Results for sheets that contain tin: minimum direct gap and energy above the bulk

The table lists the minimum direct gap and energy above the bulk of 12 sheets that contain tin, calculated with PBE+D3(BJ) in GPAW.

<table>
<tr><th>crystal</th><th>form</th><th>minimum direct gap (eV)</th><th>energy above the bulk (J/m²)</th></tr>
<tr><td>CdSn3O4</td><td>single layer</td><td>1.5</td><td>0.58</td></tr>
<tr><td>Sn3PbO4</td><td>single layer</td><td>2.8</td><td>0.54</td></tr>
<tr><td>HgSnSe2</td><td>3 layers</td><td>0.9</td><td>0.51</td></tr>
<tr><td>ZnSn5O6</td><td>2 layers</td><td>1.5</td><td>0.49</td></tr>
<tr><td>ZnSn3O4</td><td>3 layers</td><td>1.4</td><td>0.47</td></tr>
<tr><td>SnPbO2</td><td>single layer</td><td>2.6</td><td>0.46</td></tr>
<tr><td>Pt2SnSe3S3</td><td>single layer</td><td>1.4</td><td>0.46</td></tr>
<tr><td>BeSnS2</td><td>3 layers</td><td>2.2</td><td>0.46</td></tr>
<tr><td>PtSn2Se4S2</td><td>2 layers</td><td>0.9</td><td>0.41</td></tr>
<tr><td>GeSnSe3S</td><td>2 layers</td><td>0.4</td><td>0.38</td></tr>
<tr><td>Hf2SnSe3S3</td><td>single layer</td><td>0.9</td><td>0.37</td></tr>
<tr><td>HgSnTeSe</td><td>single layer</td><td>0.3</td><td>0.34</td></tr>
</table>

Crystals with a larger minimum direct gap mostly had a higher energy above the bulk as well. Against this, SnPbO2 had a larger minimum direct gap than HgSnSe2 (2.6 eV and 0.9 eV), while its energy above the bulk was lower (0.46 J/m² and 0.51 J/m²). The comparison of BeSnS2 with ZnSn3O4 also went against the tendency: with the larger minimum direct gap of the two (2.2 eV against 1.4 eV), BeSnS2 still had the lower energy above the bulk (0.46 J/m² against 0.47 J/m²). The highest energy above the bulk in the table belonged to CdSn3O4 (0.58 J/m²), the lowest to HgSnTeSe (0.34 J/m²).